Calculated degree of spin polarisation near the Fermi level and mean nearest-neighbour distance of crystals that contain bismuth

The table lists 8 crystals that contain bismuth. For each, it gives the degree of spin polarisation near the Fermi level and mean nearest-neighbour distance. The values were calculated with LDA in VASP 6.6.1. These were calculated crystals. The calculations did not show that all can be made, and some exist only on paper.

```
crystal           structure  degree of spin polarisation (%)  mean nearest-neighbour distance (Å)
LaMn2BiSb              P3m1                             6.86                                 2.70
MgMn2BiSb              P3m1                             6.72                                 2.56
BiFeO3     cubic perovskite                            67.66                                 2.04
CoGeBi2O6                R3                            99.76                                 2.00
MnAlBi2O6              I4/m                            56.68                                 2.00
AlFeBi2O6              I4/m                            98.25                                 1.99
ScFe2BiO6                R3                            78.51                                 1.97
TiAl2BiO6            P4/mmm                            96.04                                 1.95
```

- We saw a tendency in the table. Where the degree of spin polarisation near the Fermi level was higher, the mean nearest-neighbour distance was mostly smaller.
- The tendency failed for CoGeBi2O6 and ScFe2BiO6. CoGeBi2O6 had a higher degree of spin polarisation near the Fermi level (99.76 % against 78.51 %). But its mean nearest-neighbour distance of 2.00 Å was larger than the 1.97 Å of ScFe2BiO6.
- Among the crystals that contain manganese, 3 in all, the degree of spin polarisation near the Fermi level averaged 23.42 %. The remaining crystals averaged 88.04 %.
- CoGeBi2O6 had the highest degree of spin polarisation near the Fermi level in the table, 99.76 %. MgMn2BiSb had the lowest, 6.72 %.